We calculated the volume per atom and density of 10 crystals that contain nitrogen with AM05, using SIESTA 5.4.2. The results are collected in the table. The mean atomic mass column needs no calculation, since it follows from the formula alone.

| crystal | structure | volume per atom (Å³) | density (g/cm³) | mean atomic mass (u) |
|---|---|---|---|---|
| Ba8Bi4NF | C2/m | 37.8 | 6.2 | 141 |
| KLaBrN | R3m | 25.3 | 4.5 | 68 |
| Rb2Se2SN2O3 | Pm | 25.2 | 2.9 | 44 |
| GaInAsN | R3m | 19.3 | 5.9 | 68 |
| YN | P6_3/mmc | 16.9 | 5.1 | 51 |
| Ta3MoN2 | P3m1 | 12.9 | 14.3 | 111 |
| ZnGeN2 | Pmc2_1 | 11.4 | 6.0 | 42 |
| TaN | I4_1md | 10.6 | 15.2 | 97 |
| TaN | NiAs type | 10.5 | 15.5 | 97 |
| CrMoN2 | P4/mmm | 9.3 | 7.9 | 44 |

The volume per atom ranges from 9.3 Å³ for CrMoN2 to 37.8 Å³ for Ba8Bi4NF. On the whole, a larger volume per atom goes together with a lower density in this table. The tendency does not hold for Ba8Bi4NF and YN. With 37.8 Å³ against 16.9 Å³, Ba8Bi4NF has the larger volume per atom, but with 6.2 g/cm³ against 5.1 g/cm³, its density is higher. Why is Ba8Bi4NF denser than YN when its volume per atom is larger? Density is the mean atomic mass divided by the volume per atom, and the mean atomic mass of Ba8Bi4NF is 141 u, compared with 51 u for YN. The heavier atoms more than make up for the larger volume. Averaged over the 3 crystals that contain tantalum, the volume per atom is 11.3 Å³. The remaining crystals give a mean of 20.7 Å³.